**Density of states near the Fermi level and Fermi velocity for a set of crystals of two elements**

Using SIESTA with PW91, we calculated the density of states near the Fermi level and Fermi velocity of 6 crystals of two elements. Here are the numbers. Before these calculations, all structures were relaxed with PBEsol. We list the mean atomic mass for reference. It is taken from the formula rather than computed.

| crystal | structure | DOS within 0.2 eV of the Fermi level (states/eV per atom) | mean Fermi velocity (×10⁵ m/s) | mean atomic mass (u) |
|---|---|---|---|---|
| CdAg | CsCl type | 0.2 | 15.35 | 110.14 |
| ScCu2 | I4/mmm | 0.4 | 5.08 | 57.35 |
| CaGa | Cmcm | 0.4 | 5.43 | 54.90 |
| WMo | Cmmm | 0.5 | 7.83 | 139.90 |
| TiNi | P2_1/m | 0.6 | 2.11 | 53.28 |
| Co3Cu | Pmmm | 1.1 | 2.84 | 60.09 |

On the whole, the Fermi velocity goes down as the density of states near the Fermi level goes up: where the density of states near the Fermi level is higher, the Fermi velocity is mostly lower. One exception is WMo compared with ScCu2: WMo has the higher density of states near the Fermi level of the two (0.5 states/eV per atom against 0.4 states/eV per atom), yet its Fermi velocity is higher (7.83 ×10⁵ m/s against 5.08 ×10⁵ m/s). The density of states near the Fermi level is highest for Co3Cu (1.1 states/eV per atom) and lowest for CdAg (0.2 states/eV per atom).